Each of the 12 hydrogen-doped crystals in the table was calculated with r2SCAN using VASP, and the columns give their maximum gap near the Fermi level and maximum atomic spin moment.

```
crystal      crystal structure                     defect  max. gap near the Fermi level (eV)  max. spin moment of an atom (μB)
Li2O              antifluorite  H-doped, cell of 48 atoms                                 5.5                              0.01
BeO                   P4_2/mnm  H-doped, cell of 64 atoms                                 5.4                              0.15
ThO2                  fluorite  H-doped, cell of 24 atoms                                 4.5                              0.09
SiO2                      C2/c  H-doped, cell of 36 atoms                                 3.4                              0.28
La4Zr3HfO14               R-3m  H-doped, cell of 44 atoms                                 3.2                              0.17
SrSiO3        cubic perovskite  H-doped, cell of 40 atoms                                 2.4                              0.26
TiO2                  P4_2/mnm  H-doped, cell of 24 atoms                                 2.3                              0.24
CaCrF4                  I4/mcm  H-doped, cell of 24 atoms                                 2.2                              3.78
CaSeO4                  I4_1/a  H-doped, cell of 24 atoms                                 1.6                              0.25
SiC                   wurtzite  H-doped, cell of 48 atoms                                 1.3                              0.38
CrBO3                     R-3c  H-doped, cell of 40 atoms                                 1.2                              3.32
GeNi2O4                 spinel  H-doped, cell of 28 atoms                                 1.0                              1.67
```

If the crystals are compared in pairs, the one with the larger maximum gap near the Fermi level mostly has the smaller maximum atomic spin moment. H-doped SiO2 and H-doped TiO2 show that the rule can fail. The maximum gap near the Fermi level is larger for H-doped SiO2 (3.4 eV) than for H-doped TiO2 (2.3 eV), whereas the maximum atomic spin moment is larger for H-doped SiO2 (0.28 μB) than for H-doped TiO2 (0.24 μB). A further exception is found for H-doped CaCrF4 and H-doped SiC. The maximum gap near the Fermi level of H-doped CaCrF4 is larger (2.2 eV against 1.3 eV), yet its maximum atomic spin moment is larger (3.78 μB against 0.38 μB). The maximum gap near the Fermi level ranges from 1.0 eV for H-doped GeNi2O4 to 5.5 eV for H-doped Li2O.